# Surface energy, density of states near the Fermi level and band gap across a set of films that contain phosphorus

Each row of the table is one of 16 films that contain phosphorus. The columns hold surface energy, density of states near the Fermi level and band gap. These were obtained from calculations with PBE in VASP.

| crystal | crystal structure | film | surface energy (J/m²) | DOS within 0.2 eV of the Fermi level (states/eV per atom) | band gap (eV) |
|---|---|---|---|---|---|
| CoWP(001) | Pnma | 10.1 Å | 2.401 | 0.64 | 0.00 |
| AlGaPN(11-20) | R3m | 5.2 Å | 0.614 | 0.36 | 0.00 |
| Nb2AsP(100) | Imm2 | 10.2 Å | 2.342 | 0.61 | 0.00 |
| TaVP2(100) | Imm2 | 4.9 Å | 2.688 | 1.13 | 0.00 |
| Ru2AsP(010) | Pmc2_1 | 6.5 Å | 1.883 | 0.60 | 0.00 |
| ScP(001) | rock salt | 8.0 Å | 0.750 | 0.11 | 0.00 |
| NiPb3P4(100) | I-42m | 8.9 Å | 0.247 | 0.44 | 0.00 |
| VP(11-20) | NiAs type | 11.0 Å | 1.925 | 0.90 | 0.00 |
| Ta2AsP(11-20) | P-6m2 | 8.4 Å | 2.201 | 0.46 | 0.00 |
| MoP(11-20) | WC type | 14.6 Å | 2.362 | 0.71 | 0.00 |
| ZrCoP2(100) | P4/nmm | 7.2 Å | 1.606 | 0.75 | 0.00 |
| Ti2PN(11-20) | R-3m | 6.4 Å | 1.644 | 0.60 | 0.00 |
| HfP(001) | rock salt | 10.5 Å | 0.787 | 0.58 | 0.00 |
| NbPS(001) | Immm | 12.0 Å | 1.146 | 0.31 | 0.00 |
| MoP4(001) | C2/c | 11.0 Å | 0.949 | 0.32 | 0.00 |
| MnNiP(010) | Pnma | 6.9 Å | 1.692 | 0.80 | 0.00 |

The surface energy and the density of states near the Fermi level mostly rise together. Where the surface energy is higher, the density of states near the Fermi level is usually higher too. Compare Ta2AsP(11-20) with ZrCoP2(100). The surface energy is 2.201 J/m² for Ta2AsP(11-20) and 1.606 J/m² for ZrCoP2(100), so it is higher for Ta2AsP(11-20). The density of states near the Fermi level is 0.46 states/eV per atom for Ta2AsP(11-20) and 0.75 states/eV per atom for ZrCoP2(100), which is lower for Ta2AsP(11-20). Of all crystals in the table, TaVP2(100) has the highest surface energy, with 2.688 J/m². NiPb3P4(100) has the lowest, with 0.247 J/m².